Computed surface energy and band gap for films with (100) faces that contain oxygen

Using PBEsol as implemented in GPAW 26.7.0, we obtain the surface energy and band gap of 10 films with (100) faces that contain oxygen, shown in the table.

```
crystal       crystal structure    film  surface energy (J/m²)  band gap (eV)
TaBO4(100)             I4_1/amd   9.3 Å                   1.36          2.958
BaTa2O6(100)               Pbam  12.2 Å                   0.82          2.653
NaGeNO(100)              Pca2_1   5.6 Å                   1.06          2.218
WO3(100)                 P4/ncc  10.5 Å                   0.86          1.437
CsCuO(100)                 Cmcm  11.8 Å                   0.21          0.848
SnSiO4(100)              Pmn2_1   8.9 Å                   1.44          0.540
Sr4As2O(100)             I4/mmm   9.6 Å                   0.72          0.517
SiGeO4(100)                C2/m   8.7 Å                   1.89          0.259
NbVO4(100)                I-4m2   7.7 Å                   0.75          0.000
OsO2(100)                rutile   6.7 Å                   2.15          0.000
```

The highest surface energy belongs to OsO2(100), with 2.15 J/m². At the other end, the surface energy of CsCuO(100) is lowest, with 0.21 J/m². No consistent trend links the surface energy to the band gap among the crystals listed.